## Maximum zone-centre phonon frequencies without LO shift of crystals of space group R3m

We calculate the maximum zone-centre phonon frequencies without LO shift of 13 crystals of space group R3m. We use MACE-MPA-0 and run the calculations in MACE. The table below shows the results. The formula fixes the mean atomic mass. The calculations do not produce it.

| crystal | max. phonon at Γ, no LO shift (cm⁻¹) | mean atomic mass (u) |
|---|---|---|
| CaCO3 | 1414 | 20 |
| B5As2P2N | 855 | 28 |
| ScGa3B3 | 923 | 41 |
| BaSrZr2O6 | 777 | 50 |
| InBAsP | 532 | 58 |
| Ge2SnC | 536 | 69 |
| CaHf2PbO6 | 791 | 70 |
| KNbSe3 | 217 | 74 |
| TiWC | 599 | 81 |
| Cd2SeS | 240 | 84 |
| ZrGe5Sn4 | 234 | 93 |
| Cu3AgPd2Sn2 | 179 | 94 |
| Hg6PbTe7 | 126 | 165 |

Crystals with a higher mean atomic mass mostly have a lower maximum zone-centre phonon frequency without LO shift. An exception is CaHf2PbO6 against InBAsP: CaHf2PbO6 has the higher mean atomic mass of the two (70 u against 58 u), yet its maximum zone-centre phonon frequency without LO shift of 791 cm⁻¹ is higher than that of InBAsP (532 cm⁻¹).